The volume per atom and elastic constant C11 of 12 crystals that contain titanium follow, all computed in VASP with r2SCAN+rVV10.

| crystal | volume per atom (Å³) | C11 (GPa) |
|---|---|---|
| TiSnSe4 (P3m1) | 24.6 | 118 |
| Ti4GeC3 (P-43m) | 15.3 | 168 |
| TiN (rock salt) | 9.5 | 630 |
| BaSrTi2O6 (Fm-3m) | 12.3 | 342 |
| TiAs (rock salt) | 17.2 | 299 |
| TiO (Pm-3m) | 11.1 | 274 |
| TiSiC2 (P-4m2) | 11.7 | 379 |
| HfTiS4 (P-3m1) | 20.8 | 156 |
| TiNi3 (Cu3Au type) | 11.3 | 326 |
| SrTi2PbO6 (Fm-3m) | 12.0 | 343 |
| TiRu (CsCl type) | 14.4 | 473 |
| TiS2 (P6_3mc) | 19.6 | 157 |

The elastic constant C11 is highest for TiN, at 630 GPa, and lowest for TiSnSe4, at 118 GPa. Across the table, elastic constants C11 and volumes per atom mostly move in opposite directions. Not every pair follows the rule. The elastic constant C11 of TiRu is higher than that of TiO, 473 GPa against 274 GPa, yet its volume per atom, 14.4 Å³, is larger than that of TiO, 11.1 Å³.